### Table of calculated Poisson's ratio, Debye temperature, shear modulus and longitudinal speed of sound for crystals of three elements

The table lists the calculated Poisson's ratio, Debye temperature, shear modulus and longitudinal speed of sound of 6 crystals of three elements. All values were obtained with CHGNet 0.3.0+D3(BJ) in the chgnet package.

```
crystal	structure	Poisson's ratio	elastic Debye temperature (K)	shear modulus (GPa)	longitudinal speed of sound (km/s)
Hg2SeS	R3m	0.42	121.7	9	2.9
HfWO5	Cc	0.27	348.4	50	4.3
Cd4TeS3	P-43m	0.43	136.8	8	3.5
Zn2SeS	R3m	0.42	215.3	15	4.7
Mg2SeS	R3m	0.45	157.0	5	4.3
Cd4Te3S	P-43m	0.49	54.3	1	3.1
```

- The Debye temperature ranges from 54.3 K for Cd4Te3S to 348.4 K for HfWO5.
- Where the longitudinal speed of sound is higher, the Debye temperature is mostly higher too.
- An exception to this trend is Zn2SeS: its longitudinal speed of sound is higher than that of HfWO5 (4.7 km/s vs 4.3 km/s), yet its Debye temperature is lower (215.3 K vs 348.4 K).